A comparison of density of states near the Fermi level and substitution energy across molybdenum-doped crystals

Here we consider 10 molybdenum-doped crystals and report their density of states near the Fermi level and substitution energy, which were calculated at the r2SCAN level with the unnamed code.

```json
[
  {"crystal": "Ba6Bi3O2", "crystal structure": "I4/mmm", "defect": "Mo-doped, cell of 33 atoms", "DOS within 0.4 eV of the Fermi level (states/eV per atom)": 0.52, "substitution energy (eV)": 5.29},
  {"crystal": "Zr5C3N2", "crystal structure": "R-3m", "defect": "Mo-doped, cell of 30 atoms", "DOS within 0.4 eV of the Fermi level (states/eV per atom)": 0.24, "substitution energy (eV)": 2.98},
  {"crystal": "TiTaNbC3", "crystal structure": "P3m1", "defect": "Mo-doped, cell of 24 atoms", "DOS within 0.4 eV of the Fermi level (states/eV per atom)": 0.33, "substitution energy (eV)": 1.65},
  {"crystal": "TaNbC2", "crystal structure": "Cm", "defect": "Mo-doped, cell of 24 atoms", "DOS within 0.4 eV of the Fermi level (states/eV per atom)": 0.32, "substitution energy (eV)": 1.56},
  {"crystal": "Ta2Nb3N5", "crystal structure": "P-6m2", "defect": "Mo-doped, cell of 40 atoms", "DOS within 0.4 eV of the Fermi level (states/eV per atom)": 0.07, "substitution energy (eV)": 1.45},
  {"crystal": "Zr2HfTiSi4", "crystal structure": "Pm", "defect": "Mo-doped, cell of 32 atoms", "DOS within 0.4 eV of the Fermi level (states/eV per atom)": 0.34, "substitution energy (eV)": 1.31},
  {"crystal": "Cr23C6", "crystal structure": "Fm-3m", "defect": "Mo-doped, cell of 29 atoms", "DOS within 0.4 eV of the Fermi level (states/eV per atom)": 0.77, "substitution energy (eV)": 0.55},
  {"crystal": "V3Pt", "crystal structure": "Pm-3n", "defect": "Mo-doped, cell of 32 atoms", "DOS within 0.4 eV of the Fermi level (states/eV per atom)": 1.15, "substitution energy (eV)": 0.55},
  {"crystal": "TiCr2", "crystal structure": "cubic Laves", "defect": "Mo-doped, cell of 24 atoms", "DOS within 0.4 eV of the Fermi level (states/eV per atom)": 0.62, "substitution energy (eV)": 0.05},
  {"crystal": "V3Sn", "crystal structure": "Pm-3n", "defect": "Mo-doped, cell of 32 atoms", "DOS within 0.4 eV of the Fermi level (states/eV per atom)": 1.21, "substitution energy (eV)": -0.07}
]
```

Crystals with a higher density of states near the Fermi level tend to have a lower substitution energy. Not every pair follows this pattern. Although Mo-doped Ba6Bi3O2 has a higher density of states near the Fermi level than Mo-doped Ta2Nb3N5, 0.52 states/eV per atom versus 0.07 states/eV per atom, its substitution energy of 5.29 eV is higher than that of Mo-doped Ta2Nb3N5, which is 1.45 eV.

These energies describe neutral defects and are referred to the pure elements as the source and sink of atoms.